## Formation energy and volume per atom for a set of crystals that contain ruthenium

In this example we computed the formation energy and volume per atom of 10 crystals that contain ruthenium. Every calculation used r2SCAN+rVV10 and was run in the unnamed plane-wave code.

| crystal | formation energy (eV/atom) | volume per atom (Å³) |
|---|---|---|
| Ru8W (I4/mmm) | 0.102 | 13.7 |
| CuRu5 (P-6m2) | 0.093 | 13.2 |
| AlRu5 (P-6m2) | −0.123 | 13.5 |
| V7Ru (I4/mmm) | −0.200 | 13.1 |
| Pt2Ru2SiGe (R3m) | −0.344 | 15.3 |
| Al3NiCuRu (Cmcm) | −0.368 | 12.8 |
| Al3Ru2 (P-3m1) | −0.460 | 15.2 |
| Ni3RuSi4 (Pm) | −0.536 | 12.2 |
| Ti5Ru3 (P4/mmm) | −0.646 | 14.8 |
| Al3NiPtRu (P4mm) | −0.837 | 13.0 |

In this set of crystals, the formation energy told us little about the volume per atom. We saw no clear pattern between them. Among the crystals, 3 contain nickel. Their mean formation energy was −0.580 eV/atom, while the others had a mean formation energy of −0.225 eV/atom.